Computed effective electron mass, minimum direct gap and effective hole mass for crystals that contain iodine

What follows are the calculated effective electron mass, minimum direct gap and effective hole mass of 6 crystals that contain iodine. The method was WC, and the program was FLEUR MaX-R8.1. Before these calculations, the structures had already been relaxed with PBEsol. The calculations did not produce the mean atomic mass. It follows from the formula of each crystal.

```
crystal,mean atomic mass (u),electron mass (mₑ),minimum direct gap (eV),hole mass (mₑ)
Li3ICl2 (I4/mmm),36,0.43,4.795,0.618
Cs2RbI3 (I4/mmm),122,0.34,3.909,1.188
RbK5I6 (C2/m),87,0.32,3.897,0.996
NaI (rock salt),75,0.26,3.619,0.739
Tl2ICl (Amm2),143,0.32,1.601,0.332
Ca3AsI3 (Pm-3m),82,0.33,1.190,0.314
```

Of all the crystals here, Li3ICl2 has the largest minimum direct gap, at 4.795 eV. Ca3AsI3 has the smallest, at 1.190 eV. The effective hole mass and the minimum direct gap mostly move together. A larger effective hole mass usually comes with a larger minimum direct gap. The tendency does not hold for RbK5I6 and Li3ICl2. Of the two, RbK5I6 has the larger effective hole mass, at 0.996 mₑ compared with 0.618 mₑ. But its minimum direct gap of 3.897 eV is smaller than the 4.795 eV of Li3ICl2.